## Films with (001) faces compared by surface energy and mean nearest-neighbour distance

The table lists 10 films with (001) faces with their surface energy and mean nearest-neighbour distance. All values come from EAM calculations run in LAMMPS.

```
crystal      crystal structure    film  surface energy (J/m²)  mean nearest-neighbour distance (Å)
Cu(001)                    fcc   7.1 Å                  1.288                               2.5390
CuAg(001)               P2_1/m   6.0 Å                  1.127                               2.5833
Pd(001)                  Fd-3m   8.4 Å                  1.694                               2.5971
W(001)                     bcc  14.1 Å                  2.721                               2.7035
TaW2(001)                 Fmmm  13.5 Å                  2.523                               2.7590
Mg2Ag5(001)               C2/m   6.6 Å                  0.906                               2.7845
Nb(001)                    bcc  14.7 Å                  2.360                               2.8006
Ta(001)                    bcc  13.1 Å                  2.034                               2.8493
Ag(001)                    fcc  12.4 Å                  0.702                               2.8736
Zr2Ag(001)              I4/mmm   6.0 Å                  1.953                               2.9091
```

In the table, Zr2Ag(001) has the largest mean nearest-neighbour distance. That value is 2.9091 Å. At the other end sits Cu(001), with 2.5390 Å. Put the mean nearest-neighbour distance next to the surface energy. No clear pattern shows up in this set.